## Electron affinity, ionisation energy and band gap of films with (11-20) faces

Electron affinity, ionisation energy and band gap of 11 films with (11-20) faces, from PBE calculations in SIESTA 5.4.2. Structures were relaxed beforehand with PBEsol.

```
crystal            crystal structure   film  electron affinity (eV)  ionisation energy (eV)  band gap (eV)
La3YO6(11-20)                   P3m1  5.8 Å                     0.5                     3.5            3.0
Mg2Zn2CdS5(11-20)                R3m  5.9 Å                     3.1                     6.0            2.9
MgZn2CdS4(11-20)                P3m1  7.8 Å                     3.4                     6.3            2.8
AlH3(11-20)                     R-3c  6.6 Å                     3.9                     6.2            2.3
Li2AlCuAs2(11-20)                R3m  4.1 Å                     2.4                     3.8            1.3
InBP2(11-20)                     R3m  3.6 Å                     4.1                     5.3            1.2
TiSiC2(11-20)                    R3m  9.5 Å                     3.2                     3.9            0.8
CsVBr3(11-20)               P6_3/mmc  7.5 Å                     2.3                     3.0            0.6
In3As2P(11-20)                  P3m1  6.4 Å                     4.4                     4.9            0.5
ZnPtAs2(11-20)                   R3m  4.0 Å                     4.5                     4.9            0.4
AlGa3AsP3(11-20)                 R3m  5.8 Å                     4.9                     5.3            0.3
```

Band gap ranges from 0.3 eV for AlGa3AsP3(11-20) to 3.0 eV for La3YO6(11-20). Band gap tends to fall as electron affinity rises in this table. An exception is MgZn2CdS4(11-20): its electron affinity is larger than that of CsVBr3(11-20) (3.4 eV against 2.3 eV), yet its band gap is larger (2.8 eV against 0.6 eV). AlH3(11-20) and TiSiC2(11-20) are a further exception: AlH3(11-20) has the larger electron affinity (3.9 eV against 3.2 eV), yet its band gap is larger (2.3 eV against 0.8 eV). Crystals that contain arsenic (4 of them) average 0.6 eV in band gap, against 1.9 eV for the others.